# A look at basal-plane Drude plasma energy and formation energy across crystals of space group P6/mmm that contain boron

So what's in the table: 6 crystals of space group P6/mmm that contain boron, with basal-plane Drude plasma energy and formation energy for each, worked out using PBE in GPAW.

```
crystal  basal-plane Drude plasma energy (eV)  formation energy (eV/atom)
TiB2                                      3.7                       -1.06
VB2                                       5.7                       -0.73
ScB2                                      5.7                       -0.85
MgB2                                      7.2                       -0.13
MoB2                                      7.8                       -0.30
TaB2                                      8.9                       -0.65
```

- MgB2 has the highest formation energy here, -0.13 eV/atom. At the other end is TiB2, with -1.06 eV/atom.
- In most cases, a crystal with a higher basal-plane Drude plasma energy also has a higher formation energy.
- One exception is TaB2 against MgB2: TaB2 has the higher basal-plane Drude plasma energy (8.9 eV versus 7.2 eV), but its formation energy is lower, -0.65 eV/atom versus -0.13 eV/atom.